Mean nearest-neighbour distance and elastic constant C13 across crystals of space group P4/mmm

I ran r2SCAN calculations in VASP for 16 crystals of space group P4/mmm, and the table collects the resulting mean nearest-neighbour distance and elastic constant C13.

```
crystal    mean nearest-neighbour distance (Å)  C13 (GPa)
VIr                                       2.66        225
NiRu                                      2.57        222
NbRh                                      2.79        179
TiMoN2                                    2.14        165
TiNbN2                                    2.16        147
CuPd2Sn                                   2.77        139
Al4Ni3Ag                                  2.51        136
Sc3GaN4                                   2.17        130
Sc3AlN4                                   2.12        126
Sc3InN4                                   2.24        123
Mg3ZnO4                                   2.10        113
Sr2Ti2O5                                  2.13         75
HgCdSe2                                   2.86         52
BaTaPO2                                   2.34         47
Ca6SiGeO2                                 2.55         27
GeSnTe2                                   3.09          0
```

Looking at the elastic constant C13, the range runs from 0 GPa for GeSnTe2 up to 225 GPa for VIr. I could not see any consistent connection between the mean nearest-neighbour distances and the elastic constants C13 in this set. With mean nearest-neighbour distances of 2.57 Å and 2.55 Å, NiRu and Ca6SiGeO2 are very close in mean nearest-neighbour distance. Their elastic constants C13, 222 GPa and 27 GPa, are not.